Calculated band gap, electron affinity and ionisation energy of films with (110) faces

The following table summarizes the band gap, electron affinity and ionisation energy of 9 films with (110) faces, as calculated with VASP 6.6.1 at the PBE level. The structures used here were obtained from a preceding relaxation with PBEsol.

```json
[
  {"crystal": "PbSe(110)", "crystal structure": "rock salt", "film": "17.5 Å", "band gap (eV)": 0.681, "electron affinity (eV)": 3.941, "ionisation energy (eV)": 4.622},
  {"crystal": "GaCuSe2(110)", "crystal structure": "I-42d", "film": "9.9 Å", "band gap (eV)": 1.044, "electron affinity (eV)": 4.100, "ionisation energy (eV)": 5.145},
  {"crystal": "PbS(110)", "crystal structure": "rock salt", "film": "8.3 Å", "band gap (eV)": 1.290, "electron affinity (eV)": 3.257, "ionisation energy (eV)": 4.546},
  {"crystal": "TiO2(110)", "crystal structure": "–", "film": "10 Å, O at the surface", "band gap (eV)": 1.401, "electron affinity (eV)": 5.983, "ionisation energy (eV)": 7.384},
  {"crystal": "SiC(110)", "crystal structure": "zinc blende", "film": "10.8 Å, H-capped", "band gap (eV)": 1.806, "electron affinity (eV)": 3.286, "ionisation energy (eV)": 5.091},
  {"crystal": "K2AgF3(110)", "crystal structure": "–", "film": "11 Å, Ag at the surface", "band gap (eV)": 2.014, "electron affinity (eV)": 4.284, "ionisation energy (eV)": 6.297},
  {"crystal": "ZrO2(110)", "crystal structure": "I4_1/amd", "film": "4.2 Å", "band gap (eV)": 2.745, "electron affinity (eV)": 2.514, "ionisation energy (eV)": 5.260},
  {"crystal": "CaCl2(110)", "crystal structure": "fluorite", "film": "7.0 Å", "band gap (eV)": 4.289, "electron affinity (eV)": 1.694, "ionisation energy (eV)": 5.982},
  {"crystal": "SiO2(110)", "crystal structure": "C222_1", "film": "4.4 Å", "band gap (eV)": 5.520, "electron affinity (eV)": 2.824, "ionisation energy (eV)": 8.344}
]
```

The band gap ranges from 0.681 eV for PbSe(110) to 5.520 eV for SiO2(110). On the whole, crystals with a higher ionisation energy are found to have a larger band gap. An exception is found for TiO2(110) and ZrO2(110). The ionisation energy of TiO2(110) is higher (7.384 eV against 5.260 eV), yet its band gap is smaller (1.401 eV against 2.745 eV).